This section reports the band gaps of 8 crystals that contain beryllium. The values were calculated with GPAW, using PBEsol+D3. These calculations start from structures relaxed with a different method, r2SCAN. The column of mean atomic mass is given for reference and follows from the formula alone.

\begin{tabular}{lrr}
\hline
crystal & band gap (eV) & mean atomic mass (u) \\
\hline
BeCdSnPbAs4 (I-4) & 0.00 & 93.38 \\
BeCuSn2As4 (I-4) & 0.00 & 76.21 \\
BeHgSn2As4 (I-4) & 0.00 & 93.34 \\
BeSn2PbAs4 (I-4) & 0.00 & 94.17 \\
BeO (P4\_2/mnm) & 7.16 & 12.51 \\
Be2GaCuS4 (I-42m) & 2.26 & 34.94 \\
BeCd5Te4Se2 (P3m1) & 0.20 & 103.28 \\
LiBeSb (P6\_3mc) & 0.83 & 45.90 \\
\hline
\end{tabular}

- For the subset of 4 crystals that contain tin, the average band gap amounts to 0.00 eV, whereas the other crystals average 2.61 eV.
- The mean atomic masses roughly run against the band gaps, with the lower mean atomic masses found mostly among the crystals of larger band gap.
- This does not hold for BeCd5Te4Se2 compared with BeCuSn2As4. With a larger band gap, 0.20 eV versus 0.00 eV, BeCd5Te4Se2 nonetheless has a higher mean atomic mass, 103.28 u versus 76.21 u.